# Volume per atom and elastic constant C11, crystals of three elements

Listed here are 9 crystals of three elements and their volume per atom and elastic constant C11, each value calculated by UPET 0.3.1 with PET-OMAD-S.

| crystal | volume per atom (Å³) | C11 (GPa) |
|---|---|---|
| SrRh2P2 (I4/mmm) | 17.91 | 181.5 |
| Ti4GeC3 (P-43m) | 14.99 | 163.8 |
| CaMgSi (P4/nmm) | 22.71 | 106.3 |
| BeSnSb2 (I-42d) | 27.46 | 74.5 |
| TiIrSb (half-Heusler) | 19.09 | 228.4 |
| Zn2TeS (P3m1) | 23.48 | 98.0 |
| Ga3InSb4 (P-43m) | 30.00 | 69.7 |
| TaVN2 (P31m) | 10.21 | 484.9 |
| AgAuSn (I4/mmm) | 19.70 | 107.6 |

Of all entries, Ga3InSb4 has the largest volume per atom, 30.00 Å³, and TaVN2 the smallest volume per atom, 10.21 Å³. A higher elastic constant C11 generally goes with a smaller volume per atom here, though not in every case.

Compare TiIrSb and Ti4GeC3. TiIrSb has a higher elastic constant C11 (228.4 GPa vs 163.8 GPa), but its volume per atom is larger: 19.09 Å³ vs 14.99 Å³. Volume per atom averages 25.52 Å³ over the 3 crystals that contain antimony and 18.17 Å³ over the remaining ones.